Calculated lattice parameter a, minimum optical phonon frequency and maximum zone-centre phonon frequency without LO shift for a set of crystals with the Heusler structure

Here we give the lattice parameter a, minimum optical phonon frequency and maximum zone-centre phonon frequency without LO shift for 12 crystals with the Heusler structure. These are calculated values, obtained with SevenNet-0 in SevenNet.

\begin{tabular}{lrrr}
\hline
crystal & a (Å) & min. optical phonon at Γ (cm⁻¹) & max. phonon at Γ, no LO shift (cm⁻¹) \\
\hline
BeGaPt2 & 5.9936 & -155.90 & 138.31 \\
GaPt2Re & 6.3154 & 28.45 & 81.12 \\
NaTl2Bi & 7.9635 & 37.49 & 73.48 \\
RbTl2Bi & 8.2758 & 44.44 & 75.03 \\
KTl2Bi & 8.1687 & 45.39 & 96.55 \\
LiSc2Ru & 6.5472 & 51.46 & 341.16 \\
TiNbRu2 & 6.2743 & 55.21 & 166.23 \\
LiIn2Ru & 6.5400 & 94.16 & 238.95 \\
Ni2AuSn & 6.2062 & 111.84 & 162.13 \\
VAlFe2 & 5.7091 & 123.98 & 295.80 \\
Ni2CuSn & 5.9653 & 130.60 & 184.08 \\
MnFe2Ge & 5.7031 & 161.45 & 209.96 \\
\hline
\end{tabular}

Sorting the table by minimum optical phonon frequency shows the maximum zone-centre phonon frequency without LO shift mostly increasing along with it. Ni2CuSn goes against the trend when set beside LiSc2Ru. Its minimum optical phonon frequency is higher, 130.60 cm⁻¹ against 51.46 cm⁻¹, while its maximum zone-centre phonon frequency without LO shift is lower, 184.08 cm⁻¹ against 341.16 cm⁻¹. Along NaTl2Bi 73.48 cm⁻¹, KTl2Bi 96.55 cm⁻¹, RbTl2Bi 75.03 cm⁻¹, where one element moves down its group, the maximum zone-centre phonon frequency without LO shift does not change in one direction. A negative value in this table stands for an imaginary phonon frequency. An imaginary frequency means that the structure is not stable in this form.